## Calculated band gap, effective hole mass and mean nearest-neighbour distance for a set of crystals of three elements

The table below gives the band gap, effective hole mass and mean nearest-neighbour distance of 10 crystals of three elements, all calculated with r2SCAN in VASP 6.6.1.

```
crystal,band gap (eV),hole mass (mₑ),mean nearest-neighbour distance (Å)
Al7Sb2As5 (R3m),0.79,0.31,2.49
SrCa2Te3 (C2/c),2.02,0.36,3.21
Mg5TeSe4 (I4/m),2.06,0.40,2.69
KSnP (P6_3mc),1.19,0.45,2.83
Mg5ZnS6 (Cmmm),1.86,0.57,2.57
TiGe3O8 (C2/m),2.23,1.45,1.89
TiSiO4 (I4_1md),2.06,1.56,1.79
LiTaO3 (P4/mbm),2.88,1.73,2.05
LiCuCl2 (R-3m),2.48,2.00,2.54
Na3BN2 (P2_1/c),2.26,3.26,1.89
```

The effective hole mass ranges from 0.31 mₑ for Al7Sb2As5 to 3.26 mₑ for Na3BN2. Crystals with a larger effective hole mass mostly have a larger band gap as well, though not without exceptions. Not every pair follows the tendency. KSnP has a larger effective hole mass than SrCa2Te3 (0.45 mₑ against 0.36 mₑ), yet its band gap of 1.19 eV is smaller than the 2.02 eV of SrCa2Te3.